Here we look at 6 crystals that contain aluminium. For each one, PBEsol calculations in VASP gave the estimated Vickers hardness and band gap shown in the table.

| crystal | structure | estimated Vickers hardness (GPa) | band gap (eV) |
|---|---|---|---|
| Al4PN3 | P-43m | 12 | 0.0 |
| AlIn5As3N3 | P3m1 | 5 | 0.0 |
| Al4SbAsP2 | P-42m | 6 | 0.5 |
| Al2GaSbP2 | I-4m2 | 6 | 0.9 |
| AlB2N3 | Imm2 | 33 | 2.9 |
| AlN | wurtzite | 18 | 4.1 |

There is a clear tendency in the table. Crystals whose band gap is larger usually have an estimated Vickers hardness that is higher. Not every pair follows this. For Al4SbAsP2 and Al4PN3 the band gap is 0.5 eV and 0.0 eV, and the estimated Vickers hardness is 6 GPa and 12 GPa, so Al4SbAsP2 has the larger band gap but the lower estimated Vickers hardness. The 3 crystals that contain phosphorus have a mean band gap of 0.5 eV, the others one of 2.3 eV.